Using GPAW 26.7.0 with PBE, we obtained the formation energy and density of states near the Fermi level of 13 crystals of space group P3m1, listed below. The mean atomic mass is set by the formula, not by the calculations.

```
crystal      formation energy (eV/atom)  mean atomic mass (u)  DOS within 0.2 eV of the Fermi level (states/eV per atom)
CaAl2GeC                        −0.0953                  35.7                                                       0.20
Al3CuPt                         −0.5848                  67.9                                                       0.20
Si5Ge2C3                         0.1499                  32.2                                                       0.21
SnPbBi2                          0.0876                 186.0                                                       0.29
ZrNbGeO6                        −2.2974                  39.2                                                       0.31
CaAl2InAs                       −0.2570                  56.8                                                       0.39
Al5NiPt4                        −0.6768                  97.4                                                       0.41
CoNi2Pt2Si4                     −0.3137                  75.4                                                       0.49
AuPd3SnBi                       −0.2713                 140.7                                                       0.50
TaCr4CN4                        −0.4684                  45.7                                                       0.59
PdPtAsI                         −0.0753                 125.8                                                       0.63
AlNiPt                          −0.4261                  93.6                                                       0.66
CoCuAgIr                         0.1839                 105.6                                                       0.91
```

Across these crystals, the formation energy gives little guide to the mean atomic mass. The formation energy ranges from −2.2974 eV/atom for ZrNbGeO6 to 0.1839 eV/atom for CoCuAgIr.

Whether each of these crystals can actually be made is not settled by such calculations, and some are known only on paper.